We calculated the lattice parameter a and band gap of 8 crystals of space group R3 that contain antimony with PBE in SIESTA, and the table collects the results.

```
crystal      a (Å)  band gap (eV)
PdPt3Bi7Sb  9.5981          0.000
PtBiSb      9.5221          0.000
PdPt3BiSb7  9.4393          0.000
AlGa5Sb3P3  7.2060          0.000
CaTiSb2S6   6.8497          0.855
TiCdSb2S6   6.8042          0.817
MgTiSb2S6   6.7272          0.769
TiZnSb2S6   6.7033          0.803
```

A larger band gap tends to go with a smaller lattice parameter a in this table. For CaTiSb2S6 and MgTiSb2S6, the band gap is 0.855 eV and 0.769 eV, and the lattice parameter a is 6.8497 Å and 6.7272 Å. Here the crystal with the larger band gap has the larger lattice parameter a, against the tendency. Of the crystals listed, 4 contain sulfur. Their mean band gap is 0.811 eV, compared with 0.000 eV for the others. Not all of these crystals have been made, and calculations like these cannot show whether they can be.